For 15 crystals that contain caesium, we calculated the band gaps with PW91 as implemented in GPAW. The calculations used structures that had previously been relaxed with PBE. The calculations do not provide the mean atomic mass. It is obtained from the formula of each crystal.

```
crystal               mean atomic mass (u)  band gap (eV)
CsAsF6 (R-3)                            40            4.8
CsTiCl3 (P6_3/mmc)                      57            0.0
CsRbZrCl6 (F-43m)                       58            3.6
CsCuCl3 (P6_3/mmc)                      61            0.0
CsZrCl3 (P6_3/mmc)                      66            0.0
CsInSO (Pmm2)                           74            0.3
Cs2PbCl6 (Fm-3m)                        76            1.4
Cs3Rb2KBr3Cl3 (Cmm2)                    80            4.1
Cs3Rb3Br2O2 (Fmmm)                      85            0.3
Cs2PtC2 (P-3m1)                         97            1.2
CsGeI2Cl (Pmmm)                         99            1.9
CsCrP2Te7 (C2)                         104            0.3
CsCdI2Cl (Pmmm)                        107            1.7
CsSnI2Cl (Pmmm)                        108            1.7
CsPbI2Cl (Pmmm)                        126            2.4
```

The mean atomic mass does not follow the band gap in any clear way here. The series CsGeI2Cl 1.9 eV, CsSnI2Cl 1.7 eV, CsPbI2Cl 2.4 eV replaces one element by the next one down its group. The band gap does not follow this order in a single direction.